The table below gives the density of states near the Fermi level and Fermi velocity of 9 crystals of three elements, calculated with PBE+rVV10L in VASP 6.6.1. The crystal structures were relaxed beforehand with PBE, a different method from the one used for the values here. Unlike the other columns, the mean atomic mass is taken from the formula rather than from the calculations.

```
crystal,structure,DOS within 0.2 eV of the Fermi level (states/eV per atom),mean atomic mass (u),mean Fermi velocity (×10⁵ m/s)
In2SeN,R-3m,0.2,80.7,9.352
In2SN,R-3m,0.2,68.9,9.190
NiCuSn2,P-3m1,0.4,89.9,8.397
NiAuSn2,P-3m1,0.5,123.3,7.208
In2TeN,R-3m,0.4,92.8,6.993
TaMoN2,P-3m1,0.4,76.2,6.029
KInPd,half-Heusler,0.5,86.8,4.940
GaNi2Ru,Heusler,1.4,72.0,1.617
Ni2RuSn,Heusler,1.3,84.3,1.530
```

On balance, a higher density of states near the Fermi level goes with a lower Fermi velocity in this set. One departure from the trend involves NiAuSn2 and TaMoN2. The density of states near the Fermi level is 0.5 states/eV per atom for NiAuSn2 and 0.4 states/eV per atom for TaMoN2, whereas the Fermi velocity is 7.208 ×10⁵ m/s and 6.029 ×10⁵ m/s respectively, so the Fermi velocity of NiAuSn2 is higher despite its higher density of states near the Fermi level.